**Computed density and mean nearest-neighbour distance of selected crystals that contain titanium**

This table reports calculated density and mean nearest-neighbour distance for 14 crystals that contain titanium. The calculations used HSEsol+SOC in the unnamed plane-wave code. Unlike the other quantities, the mean atomic mass is obtained from the formula rather than from the calculations.

| crystal | structure | density (g/cm³) | mean nearest-neighbour distance (Å) | mean atomic mass (u) |
|---|---|---|---|---|
| Ti2W | Cmcm | 9.642 | 2.58 | 93 |
| Ti2Ta | Cmcm | 8.950 | 2.76 | 92 |
| TiPtSiGe | Pmn2_1 | 9.202 | 2.50 | 86 |
| HfTiCN | P4mm | 9.756 | 2.17 | 63 |
| Ti2Nb | Cmcm | 6.130 | 2.73 | 63 |
| TiNb2WC4 | P3m1 | 7.854 | 2.05 | 58 |
| TiTaNb2C4 | P3m1 | 7.806 | 2.09 | 58 |
| Ti2V | Cmcm | 5.310 | 2.60 | 49 |
| TiNb2GeC4 | P3m1 | 5.676 | 2.02 | 44 |
| TiMoCN | P4mm | 7.330 | 2.10 | 42 |
| TiNbCN | P4mm | 6.859 | 2.13 | 42 |
| TiNb2SiC4 | P3m1 | 5.122 | 1.98 | 39 |
| TiVCN | P4mm | 5.805 | 2.03 | 31 |
| TiB | Cmcm | 4.746 | 2.07 | 29 |

Among the entries, the largest mean nearest-neighbour distance belongs to Ti2Ta, at 2.76 Å, and the smallest to TiNb2SiC4, at 1.98 Å. In most cases, the mean atomic mass is higher where the mean nearest-neighbour distance is larger.

Comparing TiNbCN with TiNb2WC4 gives a counterexample. The mean nearest-neighbour distance of TiNbCN (2.13 Å) exceeds that of TiNb2WC4 (2.05 Å), while the mean atomic mass of TiNbCN (42 u) is lower than that of TiNb2WC4 (58 u). A similar departure occurs for Ti2V and HfTiCN. Although Ti2V has the larger mean nearest-neighbour distance (2.60 Å, compared with 2.17 Å for HfTiCN), the mean atomic mass of Ti2V is lower, at 49 u against 63 u. Along Ti2V 2.60 Å, Ti2Nb 2.73 Å, Ti2Ta 2.76 Å, where one element descends its group in the periodic table, every step raises the mean nearest-neighbour distance.